### The effective electron mass and band gap of sheets that contain sulfur

For 7 sheets that contain sulfur, the table gives the effective electron mass and band gap. The values come from calculations with r2SCAN+rVV10, carried out in the unnamed plane-wave code.

```
crystal             form  electron mass (mₑ)  band gap (eV)
In6Se5S         2 layers               0.179            1.5
GaIn3Se3S       2 layers               0.181            1.6
WS2             2 layers               0.299            1.5
W4S3O5      single layer               0.370            1.5
SnS2            2 layers               0.388            1.9
Pt2Sn3S10       2 layers               0.896            1.7
PtSn2Se3S3  single layer               0.994            1.3
```

Sorting the crystals by effective electron mass leaves their band gaps without a recognizable pattern. The band gap is largest for SnS2 (1.9 eV). It is smallest for PtSn2Se3S3 (1.3 eV). The 3 crystals that contain selenium have a mean band gap of 1.5 eV. The others average 1.6 eV.